## Table of minimum direct gaps for crystals that contain fluorine

Calculations with r2SCAN+rVV10, performed in VASP 6.6.1, provide the minimum direct gaps of 14 crystals that contain fluorine, which are shown in the table. All structures had first been relaxed using PBE+D3(BJ), and these calculations start from the relaxed geometries. The mean atomic mass needs no calculation, since it is determined by the formula of each crystal.

| crystal | structure | mean atomic mass (u) | minimum direct gap (eV) |
|---|---|---|---|
| HgF2 | rutile | 79.53 | 1.984 |
| GaAuF4 | Cmmm | 57.11 | 0.686 |
| PbF4 | I4/mmm | 56.64 | 2.654 |
| TaBiF8 | Cmmm | 54.19 | 3.467 |
| Ca2SnPbF8 | P4mm | 46.50 | 3.718 |
| Na4SrSe2F2 | P4/mmm | 41.72 | 1.670 |
| TaAsF8 | Cmmm | 40.79 | 3.073 |
| SnF4 | P2/c | 38.94 | 4.113 |
| NbF5 | I4/m | 31.32 | 4.881 |
| GeF4 | I4/mmm | 29.72 | 4.869 |
| AsF5 | I4/m | 28.32 | 4.455 |
| MgF2 | rutile | 20.77 | 7.748 |
| ScH4NF4 | I4/mcm | 13.90 | 6.604 |
| AlH4NF4 | I4/mcm | 12.10 | 7.273 |

In general, the minimum direct gap is smaller where the mean atomic mass is higher, with some exceptions. The comparison of PbF4 with Na4SrSe2F2 runs against this pattern. Although PbF4 has a higher mean atomic mass (56.64 u versus 41.72 u), its minimum direct gap of 2.654 eV is larger than that of Na4SrSe2F2 (1.670 eV). The values of minimum direct gap span the interval between GaAuF4, at 0.686 eV, and MgF2, at 7.748 eV.

A calculation of this kind does not reveal whether a crystal can be made. Some of the crystals considered here exist only on paper.